# Data on point defects in crystals that contain tin: distance to the site's neighbours, change in volume per atom and substitution energy

Calculations with r2SCAN+D3(BJ) in VASP 6.6.1 provided the distance to the site's neighbours, change in volume per atom and substitution energy for the 12 point defects in crystals that contain tin in the following table.

```
crystal    crystal structure                      defect  mean distance to neighbours (Å)  change in volume (%)  substitution energy (eV)
TiSn2S6                P-3m1  Zr-doped, cell of 36 atoms                             2.56                  0.07                    -3.184
TiSnSe4                 P3m1  Cl-doped, cell of 24 atoms                             2.62                 -0.44                    -0.838
Sn2Se3S                 P2/m  Cl-doped, cell of 24 atoms                             2.79                  0.83                    -0.415
PtSnSe2S2               P3m1  Ga-doped, cell of 24 atoms                             2.54                 -5.04                     0.344
TiSnTe2S2               P3m1  Bi-doped, cell of 24 atoms                             2.73                  1.18                     0.523
SnSe2              CdI2 type  Te-doped, cell of 27 atoms                             2.89                  1.61                     0.563
MoSnS4                 P-6m2  Sb-doped, cell of 24 atoms                             2.58                  0.28                     1.020
Sn4Se5S3                  Cm  Bi-doped, cell of 24 atoms                             2.77                  1.26                     1.198
SnO                   P4/nmm  Bi-doped, cell of 32 atoms                             2.25                 -1.66                     1.498
GeSnSe4                 P2/m   P-doped, cell of 24 atoms                             2.49                 -3.08                     1.798
SnS2               CdI2 type  Li-doped, cell of 27 atoms                             2.60                 -5.58                     2.629
TiSnSeS3                P3m1  In-doped, cell of 36 atoms                             2.69                  1.52                     3.187
```

At 2.89 Å, the distance to the site's neighbours of Te-doped SnSe2 is the largest in the table, while Bi-doped SnO has the smallest, 2.25 Å. Where the change in volume per atom is larger, the distance to the site's neighbours is in most cases larger too. For Bi-doped SnO and Li-doped SnS2, the tendency is reversed. Although Bi-doped SnO has the larger change in volume per atom (-1.66 % against -5.58 %), its distance to the site's neighbours of 2.25 Å is smaller than that of Li-doped SnS2, 2.60 Å. In-doped TiSnSeS3 and Cl-doped Sn2Se3S also depart from the tendency. The change in volume per atom of In-doped TiSnSeS3 is larger (1.52 % versus 0.83 %), but its distance to the site's neighbours of 2.69 Å is smaller than the 2.79 Å of Cl-doped Sn2Se3S.

Each defect is neutral, and its energy is given for atoms exchanged with the pure elements.